I calculated the density and lattice parameter a of 9 crystals of space group P4/mbm with mBEEF in VASP 6.6.1. The results are in the table.

```
crystal,density (g/cm³),a (Å)
Hf3B2,13.1,6.3905
Mo3C2,9.6,6.0716
Mo3B2,9.2,5.9803
Zr2TaSi2,8.1,6.7988
Al2Mo3,7.6,6.7031
PbSeS,6.8,6.3388
Zr2NbSi2,6.3,6.8383
GeSeS,4.9,5.9950
SiSeS,4.0,5.9204
```

Of the crystals in the table, Hf3B2 has the highest density, 13.1 g/cm³, and SiSeS the lowest density, 4.0 g/cm³. Sorting by density does not sort the lattice parameter a in any recognizable way. The mean density is 5.2 g/cm³ for the 3 crystals that contain sulfur and 9.0 g/cm³ for the remainder.